## Crystals of three elements: effective electron mass and minimum direct gap

Here are effective electron mass and minimum direct gap for 7 crystals of three elements. The calculations used RPBE+D3 and were carried out in GPAW 26.7.0. The structures used here come from an earlier relaxation with PBE. The mean atomic mass follows directly from the formula of each crystal.

```
crystal  structure  mean atomic mass (u)  electron mass (mₑ)  minimum direct gap (eV)
KSrCl3      P4/mbm                  46.6               0.481                     5.02
KSrBr3      P4/mbm                  73.3               0.407                     4.25
GaAsO4      P3_121                  34.8               0.461                     3.30
SnSiO4        P2_1                  35.1               0.631                     2.60
Li2AgF3   P6_3/mcm                  29.8               0.709                     2.09
MgZnSe2       P3m1                  61.9               0.144                     1.72
GaBiO4      P3_121                  57.1               0.437                     1.16
```

The effective electron masses mostly run against the mean atomic masses. A crystal with a higher mean atomic mass usually has a smaller effective electron mass. KSrCl3 and GaAsO4 run against this tendency. The mean atomic mass of KSrCl3 is higher, at 46.6 u against 34.8 u. Yet its effective electron mass is larger, at 0.481 mₑ against 0.461 mₑ. The effective electron mass ranges from 0.144 mₑ for MgZnSe2 to 0.709 mₑ for Li2AgF3.